# Crystals of 5 elements: electronic permittivity, transverse speed of sound and bulk modulus

The table gives calculated electronic permittivity, transverse speed of sound and bulk modulus for 11 crystals of 5 elements. The calculations were done in VASP at the PBEsol level. The mean atomic mass in the table is not a calculated result, since it follows directly from the formula.

```
crystal,structure,mean atomic mass (u),electronic relative permittivity,transverse speed of sound (km/s),bulk modulus (GPa)
ScInSiGeO7,P1,33.86,3.7,3.47,143.73
ZrHfTiSiO8,Imm2,39.47,5.4,4.12,225.15
ZrHfSiGeO8,I-4,41.54,4.6,3.82,239.69
Zn3Al3AsP2S3,Cm,42.51,7.3,3.35,78.42
Zn3Al3As2PS3,Cm,46.17,7.5,3.20,75.38
LiTaNbAgO6,R3,48.47,6.2,2.82,121.62
BaSrTaAlO6,F-43m,52.89,4.6,3.91,179.82
CaHfTiPbO6,Pm,56.96,5.5,2.54,122.02
Ba4ZrHf2TiO12,P4/mmm,61.87,5.2,3.81,172.63
AlGaIn2SeS3,Pm,62.69,10.3,2.21,34.31
Mg2ZnAl3Sb3Te3,Cm,78.58,9.3,2.20,46.42
```

In general, the bulk modulus goes down as the electronic permittivity goes up, although not in every case. One case that goes against this is ZrHfTiSiO8 compared with ScInSiGeO7. With an electronic permittivity of 5.4 against 3.7, ZrHfTiSiO8 has the higher electronic permittivity, but its bulk modulus of 225.15 GPa is higher than the 143.73 GPa of ScInSiGeO7. For the 7 crystals in the table that contain oxygen, the mean electronic permittivity comes to 5.0. For all the others it is 8.6.